## Table of gap between filled and empty levels and maximum atomic spin moment for point defects in crystals that contain indium

The table below lists the gap between filled and empty levels and maximum atomic spin moment of 9 point defects in crystals that contain indium, all calculated with HISS in the unnamed code.

| crystal | crystal structure | defect | gap between filled and empty levels (eV) | max. spin moment of an atom (μB) |
|---|---|---|---|---|
| Mg2InPN4 | Pmn2_1 | Hg-doped, cell of 64 atoms | 1.8 | 0.5 |
| Na3InP2O8 | C2/m | N-doped, cell of 42 atoms | 4.0 | 0.6 |
| CuInS2 | I-42d | W-doped, cell of 40 atoms | 0.9 | 0.6 |
| InGaZnO4 | R3m | Li-doped, cell of 28 atoms | 2.3 | 0.6 |
| In2Si2O7 | C2/m | Ge-doped, cell of 33 atoms | 1.8 | 0.3 |
| InAs | zinc blende | 25% Nb | 0.9 | 1.5 |
| In2S3 | R-3c | Fe-doped, cell of 40 atoms | 2.3 | 4.1 |
| Mg2InSbN4 | Pmn2_1 | Ag-doped, cell of 64 atoms | 1.5 | 0.4 |
| In2O3 | R-3c | 3.57% Li | 1.1 | 0.6 |

No clear trend links the maximum atomic spin moment to the gap between filled and empty levels in the data shown here.